**Calculated change in volume per atom and distance to the site's neighbours of point defects in crystals that contain aluminium**

The table lists the change in volume per atom and distance to the site's neighbours of 14 point defects in crystals that contain aluminium, calculated with LDA in VASP 6.6.1.

\begin{tabular}{lrrrr}
\hline
crystal & crystal structure & defect & change in volume (\%) & mean distance to neighbours (Å) \\
\hline
ZrHfAl & Ima2 & 12.5\% W & -2.00 & 3.1554 \\
AlIn2Sb2As & Imm2 & Hg-doped, cell of 30 atoms & 0.87 & 2.6937 \\
AlGaInAs3 & Pmm2 & Sn-doped, cell of 24 atoms & 3.17 & 2.6303 \\
AlGa4Sb5 & R3m & Sn-doped, cell of 30 atoms & -0.15 & 2.5947 \\
AlIn3As3P & R3m & 16.7\% Mg & -0.60 & 2.5844 \\
Al2SbAs & R3m & Si-doped, +1.5\% biaxial strain in the (0001) plane, cell of 28 atoms & -0.67 & 2.5255 \\
Al3SbAsP & P3m1 & S-doped, cell of 24 atoms & -0.17 & 2.4774 \\
Al2Cu & I4/mcm & Ni-doped, cell of 24 atoms & -0.80 & 2.4673 \\
Al2Ga2InAs5 & R3m & 16.7\% Si & 0.15 & 2.4065 \\
AlInCu2O4 & P2/m & 25\% As & 24.74 & 2.4063 \\
Al2Ga2AsN3 & Cm & 12.5\% Pb & 2.59 & 2.3489 \\
AlCuSeS & R3m & 25\% Pt & 1.77 & 2.3289 \\
ScZnAlO4 & R3m & Mg-doped, cell of 28 atoms & -0.89 & 2.1012 \\
YSc2AlN4 & P2/m & Si-doped, cell of 32 atoms & -0.81 & 2.0793 \\
\hline
\end{tabular}

The change in volume per atom ranges from -2.00 % for ZrHfAl with 12.5% W to 24.74 % for AlInCu2O4 with 25% As. The change in volume per atom shows no obvious dependence on the distance to the site's neighbours across the table. Splitting the table, the 3 crystals that contain copper give a mean change in volume per atom of 8.57 %, while the others give 0.14 %. Although the distance to the site's neighbours is nearly equal for Al2Ga2InAs5 with 16.7% Si and AlInCu2O4 with 25% As (2.4065 Å against 2.4063 Å), their change in volume per atom differs markedly: 0.15 % against 24.74 %.